The table lists the band gap and effective hole mass of 9 crystals that contain nitrogen, calculated with LDA in SIESTA 5.4.2. The crystal structures had been relaxed beforehand with r2SCAN.

| crystal | structure | band gap (eV) | hole mass (mₑ) |
|---|---|---|---|
| ScAlInN3 | P3m1 | 1.126 | 0.5 |
| YSc2InN4 | C2/m | 0.811 | 0.5 |
| B6P5N | Cm | 1.227 | 0.3 |
| Y2ScInN4 | Cmme | 0.674 | 0.3 |
| AlBN2 | Pca2_1 | 4.466 | 0.6 |
| Sc2Al3BN6 | Cm | 2.759 | 3.6 |
| Y2Sc4AlGaN8 | P1 | 0.427 | 0.5 |
| Si5GeN8 | Pm | 3.913 | 1.0 |
| Mg2AsN3 | Cmc2_1 | 2.712 | 1.3 |

Crystals with a larger band gap tend to have a larger effective hole mass as well. One departure from this trend concerns B6P5N and Y2Sc4AlGaN8. Although the band gap of B6P5N is larger (1.227 eV versus 0.427 eV), its effective hole mass is smaller (0.3 mₑ versus 0.5 mₑ).